Listed here are 12 crystals of space group R3m that contain carbon together with their lattice parameter a, longitudinal speed of sound, elastic constant C12 and transverse speed of sound, which were obtained from PBEsol calculations in VASP.

| crystal | a (Å) | longitudinal speed of sound (km/s) | C12 (GPa) | transverse speed of sound (km/s) |
|---|---|---|---|---|
| Si4SnC5 | 3.17 | 9.696 | 103.00 | 6.0 |
| TiNb3CN3 | 3.08 | 8.408 | 171.36 | 4.8 |
| Ti2Si3C5 | 3.15 | 9.219 | 114.87 | 4.7 |
| WSiC2 | 3.09 | 6.746 | 138.69 | 3.7 |
| WMoC | 2.96 | 6.201 | 188.88 | 3.3 |
| VInC2 | 3.40 | 6.034 | 129.22 | 2.8 |
| ZrNbC | 3.21 | 5.653 | 115.65 | 2.5 |
| HfNbC | 3.19 | 4.896 | 118.92 | 2.2 |
| CuSeCN | 3.99 | 4.310 | 30.97 | 2.0 |
| LiCSN | 4.17 | 4.095 | 11.25 | 1.9 |
| CuTeCN | 4.27 | 3.939 | 27.90 | 1.9 |
| MgSnSeC | 3.85 | 3.975 | 45.19 | 1.9 |

Crystals with a higher transverse speed of sound tend to have a higher longitudinal speed of sound as well. Compared with Ti2Si3C5, TiNb3CN3 has a higher transverse speed of sound (4.8 km/s vs. 4.7 km/s) and still a lower longitudinal speed of sound (8.408 km/s vs. 9.219 km/s), contrary to the trend.